The following table gives the mean nearest-neighbour distance, effective hole mass and effective electron mass of 11 crystals with the rock-salt structure. The values are results of PBEsol calculations carried out in CP2K. The mean atomic mass is fixed by the composition and is not an outcome of the calculations.

| crystal | mean atomic mass (u) | mean nearest-neighbour distance (Å) | hole mass (mₑ) | electron mass (mₑ) |
|---|---|---|---|---|
| RbI | 106.2 | 3.6681 | 1.04 | 0.323 |
| PbTe | 167.4 | 3.2655 | 0.08 | 0.108 |
| BaS | 84.7 | 3.2001 | 0.53 | 0.410 |
| CaTe | 83.8 | 3.1697 | 0.30 | 0.319 |
| CsH | 67.0 | 3.1586 | 0.62 | 0.488 |
| CaSe | 59.5 | 2.9510 | 0.37 | 0.353 |
| CaS | 36.1 | 2.8284 | 0.47 | 0.395 |
| KH | 20.1 | 2.8105 | 1.16 | 0.533 |
| BaO | 76.7 | 2.7840 | 0.98 | 0.433 |
| MgS | 28.2 | 2.6133 | 0.48 | 0.335 |
| MgO | 20.2 | 2.1259 | 0.83 | 0.318 |

Of the crystals in the table, RbI has the largest mean nearest-neighbour distance, at 3.6681 Å, and MgO the smallest, at 2.1259 Å. On the whole, the mean atomic mass is higher where the mean nearest-neighbour distance is larger. The tendency fails for CaSe relative to BaO: the mean nearest-neighbour distance is larger for CaSe (2.9510 Å, as against 2.7840 Å), whereas the mean atomic mass is lower (59.5 u, as against 76.7 u).